Crystals of the Cu3Au type that contain platinum: Fermi velocity and density of states near the Fermi level

This brief covers 6 crystals of the Cu3Au type that contain platinum. The Fermi velocity and density of states near the Fermi level in the table come from my PBEsol+SOC calculations in GPAW. Structures had been relaxed with PBEsol prior to these runs. Unlike the other columns, the mean atomic mass follows from the formula alone.

| crystal | mean Fermi velocity (×10⁵ m/s) | mean atomic mass (u) | DOS within 0.2 eV of the Fermi level (states/eV per atom) |
|---|---|---|---|
| AuPt3 | 3.88 | 196 | 0.981 |
| ZnPt3 | 3.62 | 163 | 0.911 |
| InPt3 | 3.46 | 175 | 0.697 |
| AlPt3 | 3.56 | 153 | 0.639 |
| GaPt3 | 3.39 | 164 | 0.598 |
| Pt3Sn | 2.58 | 176 | 0.289 |

Of all entries, AuPt3 shows the highest Fermi velocity, 3.88 ×10⁵ m/s. At the other end is Pt3Sn, with 2.58 ×10⁵ m/s. Where the Fermi velocity is higher, the density of states near the Fermi level is usually higher too.

AlPt3 and InPt3 do not fit the tendency. With 3.56 ×10⁵ m/s against 3.46 ×10⁵ m/s, AlPt3 has the higher Fermi velocity, while its density of states near the Fermi level of 0.639 states/eV per atom is lower than the 0.697 states/eV per atom of InPt3. Down the group, the Fermi velocity goes up and down rather than steadily: AlPt3 3.56 ×10⁵ m/s, GaPt3 3.39 ×10⁵ m/s, InPt3 3.46 ×10⁵ m/s.